**Single layers that contain sulfur: mean nearest-neighbour distance and band gap**

What follows is a table of 19 single layers that contain sulfur together with their mean nearest-neighbour distance and band gap. The values are not measured but calculated, using optB88-vdW as implemented in CP2K.

| crystal | mean nearest-neighbour distance (Å) | band gap (eV) |
|---|---|---|
| ScTaS6 | 2.3008 | 0.000 |
| TiSeS | 2.4738 | 0.000 |
| ZnSiS3 | 2.3303 | 0.000 |
| HfSnSe2S2 | 2.5802 | 0.000 |
| GeSnBi4S8 | 2.7368 | 0.000 |
| AlGaCuS4 | 2.2929 | 0.000 |
| TiTaSnS6 | 2.4165 | 0.000 |
| Sc2SbAsTe5S | 2.7347 | 0.353 |
| HfTiS4 | 2.4676 | 0.498 |
| ZrHfSe2S2 | 2.5968 | 0.760 |
| Hf3Se5S | 2.6241 | 0.804 |
| GeSnS4 | 2.4949 | 0.936 |
| Hf2SnS6 | 2.5319 | 1.070 |
| Pt4TeSe3S4 | 2.4892 | 1.271 |
| HfS2 | 2.5406 | 1.385 |
| W3Se5S | 2.4979 | 1.591 |
| MoS2 | 2.4319 | 1.611 |
| PtS2 | 2.4114 | 1.774 |
| CdSnP2S6 | 2.2072 | 2.046 |

The band gap and the mean nearest-neighbour distance of these crystals do not appear to be related in any clear way. The mean nearest-neighbour distances range from 2.2072 Å for CdSnP2S6 up to 2.7368 Å for GeSnBi4S8.